## Results for single layers: energy above the bulk, band gap and mean nearest-neighbour distance

Calculations with PBE+D3(BJ) in the unnamed plane-wave code were made for 13 single layers, and the energy above the bulk, band gap and mean nearest-neighbour distance obtained from them are listed below.

| crystal | energy above the bulk (J/m²) | band gap (eV) | mean nearest-neighbour distance (Å) |
|---|---|---|---|
| MoPI | 1.2 | 0.000 | 2.5549 |
| ZnIn2S4 | 0.6 | 0.000 | 2.4251 |
| ReTeS | 0.6 | 0.000 | 2.5074 |
| NbCoTe2 | 0.7 | 0.000 | 2.5366 |
| NbWSeS3 | 0.5 | 0.000 | 2.4412 |
| TiSeS | 0.5 | 0.000 | 2.4542 |
| ZrSeS | 0.4 | 0.465 | 2.6034 |
| ScSbTeSe2 | 0.5 | 0.610 | 2.8030 |
| HfSeS | 0.4 | 0.731 | 2.5882 |
| Bi4SeS5 | 0.4 | 1.073 | 2.7849 |
| Zr3HfS8 | 0.4 | 1.092 | 2.5520 |
| Ga3Te2Se | 0.3 | 1.561 | 2.5202 |
| In6Se5S | 0.3 | 1.645 | 2.6300 |

Splitting the table into the 8 crystals that contain selenium and the rest gave mean values of the band gap of 0.761 eV and 0.218 eV, respectively. Crystals with a larger band gap tended to have a lower energy above the bulk. One exception was ScSbTeSe2: its band gap was larger than that of ZrSeS (0.610 eV against 0.465 eV), yet its energy above the bulk, 0.5 J/m², was higher than the 0.4 J/m² of ZrSeS.